The minimum optical phonon frequency, bulk modulus and lattice parameter a of crystals of space group P-6m2 that contain selenium

Below are 10 crystals of space group P-6m2 that contain selenium with their minimum optical phonon frequency, bulk modulus and lattice parameter a. Every value comes from a PBE+D3(BJ) calculation in the unnamed code.

| crystal | min. optical phonon at Γ (cm⁻¹) | bulk modulus (GPa) | a (Å) |
|---|---|---|---|
| TaMoSe2S2 | 25.1 | 56.29 | 3.29 |
| WTeSe | 27.4 | 53.73 | 3.38 |
| ReW3Se8 | 18.9 | 51.22 | 3.28 |
| TiTaSe4 | 31.9 | 50.45 | 3.43 |
| NbTeSe | 21.9 | 46.80 | 3.50 |
| HfTaSe4 | 27.2 | 45.95 | 3.52 |
| MoSnTe2Se2 | 15.6 | 45.32 | 3.32 |
| Ga2SeS | 20.4 | 32.51 | 3.68 |
| InSe | 19.4 | 27.04 | 4.04 |
| GaTlTeSe | 15.8 | 26.18 | 4.12 |

The bulk modulus ranges from 26.18 GPa for GaTlTeSe to 56.29 GPa for TaMoSe2S2. There is a tendency for the lattice parameter a to be smaller in crystals whose bulk modulus is higher. The tendency does not hold for TiTaSe4 and MoSnTe2Se2. The bulk modulus of TiTaSe4 is higher (50.45 GPa against 45.32 GPa), but its lattice parameter a is larger (3.43 Å against 3.32 Å).